Crystals of space group Pmmn compared by Poisson's ratio and density

The table lists Poisson's ratio and density for 11 crystals of space group Pmmn. All values were calculated with PBEsol in VASP.

```
crystal,Poisson's ratio,density (g/cm³)
PtRu5,0.28,14.272
Ru3Sb,0.36,11.913
ZrHfN2,0.25,10.682
Pb2SeS,0.27,8.056
Zr2CN,0.21,7.038
AlAg,0.33,6.957
NiSi,0.32,6.371
AlNi,0.32,5.989
AlCu,0.32,5.683
Ta2S5,0.29,4.646
ScAlN2,0.21,4.227
```

Zr2CN and AlAg match in density (7.038 g/cm³, 6.957 g/cm³) but not in Poisson's ratio (0.21, 0.33). Density and Poisson's ratio show no clear relation in this table. The mean Poisson's ratio is 0.22 for the 3 crystals that contain nitrogen, and 0.31 for the rest.